### Table of mean nearest-neighbour distance and density: crystals that contain silver

This table holds calculated mean nearest-neighbour distance and density for 11 crystals that contain silver. The calculations were done in UPET at the PET-MAD-S 1.6 level. Mind that the mean atomic mass is not calculated here. It is fixed by the chemical formula.

<table>
<tr><th>crystal</th><th>structure</th><th>mean nearest-neighbour distance (Å)</th><th>mean atomic mass (u)</th><th>density (g/cm³)</th></tr>
<tr><td>LiAgH3</td><td>R3c</td><td>1.901</td><td>23.57</td><td>4.202</td></tr>
<tr><td>Mg4Ga2Ag2Se3S5</td><td>P1</td><td>2.382</td><td>53.10</td><td>3.761</td></tr>
<tr><td>Rb2AgBiF6</td><td>Fm-3m</td><td>2.463</td><td>60.18</td><td>5.048</td></tr>
<tr><td>AlCuAg2</td><td>Cm</td><td>2.606</td><td>76.57</td><td>8.422</td></tr>
<tr><td>AlCuAg2</td><td>P3m1</td><td>2.646</td><td>76.57</td><td>8.250</td></tr>
<tr><td>NbCoAgRh</td><td>Pmmm</td><td>2.682</td><td>90.65</td><td>10.469</td></tr>
<tr><td>Cu3Ag3Bi2</td><td>Pmm2</td><td>2.689</td><td>116.53</td><td>10.459</td></tr>
<tr><td>Rb2InAgCl6</td><td>Fm-3m</td><td>2.771</td><td>60.63</td><td>3.564</td></tr>
<tr><td>CdAg</td><td>WC type</td><td>2.949</td><td>110.14</td><td>9.685</td></tr>
<tr><td>CdAg5Sn2</td><td>Pmm2</td><td>2.961</td><td>111.15</td><td>9.501</td></tr>
<tr><td>CaAg3</td><td>I4/mmm</td><td>3.055</td><td>90.92</td><td>7.423</td></tr>
</table>

Of the crystals in the table, CaAg3 has the largest mean nearest-neighbour distance (3.055 Å) and LiAgH3 the smallest (1.901 Å). There is a tendency for the mean nearest-neighbour distance to be larger when the mean atomic mass is higher. The tendency does not hold for Cu3Ag3Bi2 and CaAg3. With 116.53 u against 90.92 u, Cu3Ag3Bi2 has the higher mean atomic mass, but with 2.689 Å against 3.055 Å, its mean nearest-neighbour distance is smaller.